For 16 crystals that contain selenium, we compute the densities with PBE+D3(BJ), using the unnamed code, and collect the results in the table below. The column for mean atomic mass needs no calculation, since the formula alone determines it.

```
crystal             mean atomic mass (u)  density (g/cm³)
Al2SeS (P3m1)                         41              3.0
Nb2SeO3 (P3m1)                        52              6.1
Li2Ga2Se3S (P3m1)                     53              4.5
Ga8Te2SeS5 (P3m1)                     66              4.6
As2SeSBr2 (P2_1/m)                    70              4.8
Sn4Se3S5 (Pm)                         73              5.1
Ga4GeSe8 (C2/m)                       76              5.0
NbW3Se2S6 (P3m1)                      83              7.5
GaAsTeSe2 (R3m)                       86              6.1
In4TeSeS2 (P3m1)                      91              5.2
W3Se2S4 (Cm)                          93              8.5
GaSbTeSe2 (R3m)                       95              6.3
CdSe (rock salt)                      96              7.0
Te5Se (C2)                           119              6.4
BiSbTeSe2 (R3m)                      123              7.1
WTeSe (P6_3mc)                       130              9.9
```

WTeSe has the highest density in the table (9.9 g/cm³), and Al2SeS has the lowest density (3.0 g/cm³). The mean atomic mass and the density mostly rise together: a higher mean atomic mass usually comes with a higher density.

GaSbTeSe2 does not follow this trend. Its mean atomic mass is higher than that of NbW3Se2S6 (95 u against 83 u), but its density is lower (6.3 g/cm³ against 7.5 g/cm³). The volume per atom explains the result. It is 25.2 Å³ for GaSbTeSe2 and 18.3 Å³ for NbW3Se2S6. Density is mean atomic mass divided by this volume, so the roomier structure of GaSbTeSe2 makes it the less dense crystal despite its heavier atoms. Averaged over the 3 crystals that contain tungsten, the density is 8.6 g/cm³. For the remaining crystals, the mean is 5.5 g/cm³.